Table of density of states near the Fermi level and distance to the site's neighbours: point defects in crystals that contain silicon

LDA calculations in CP2K gave the density of states near the Fermi level and distance to the site's neighbours listed here for 8 point defects in crystals that contain silicon.

```
crystal	crystal structure	defect	DOS within 0.4 eV of the Fermi level (states/eV per atom)	mean distance to neighbours (Å)
Ni2SiGe	P2_1/m	25% Co	0.30	2.474
Ti2SiGe	Pmma	12.5% Sb	0.70	2.682
Si3Pb3N8	C2	12.5% S	0.18	2.232
Si7Ge4SnC4	P3m1	4.76% Ga	0.11	2.245
SiGeSn	P3m1	12.5% Ga	0.11	2.403
Ti4Si7Ge	C2	14.3% Al	0.43	2.827
NaAlSi	P4/nmm	Ga-doped, cell of 24 atoms	0.18	2.599
Si2GeC	Cmm2	12.5% As	0.08	2.339
```

Crystals with a higher density of states near the Fermi level mostly have a larger distance to the site's neighbours as well. The trend fails for Si3Pb3N8 with 12.5% S against SiGeSn with 12.5% Ga. With the higher density of states near the Fermi level (0.18 states/eV per atom against 0.11 states/eV per atom), Si3Pb3N8 with 12.5% S has the smaller distance to the site's neighbours (2.232 Å against 2.403 Å). The distance to the site's neighbours is largest for Ti4Si7Ge with 14.3% Al, at 2.827 Å, and smallest for Si3Pb3N8 with 12.5% S, at 2.232 Å.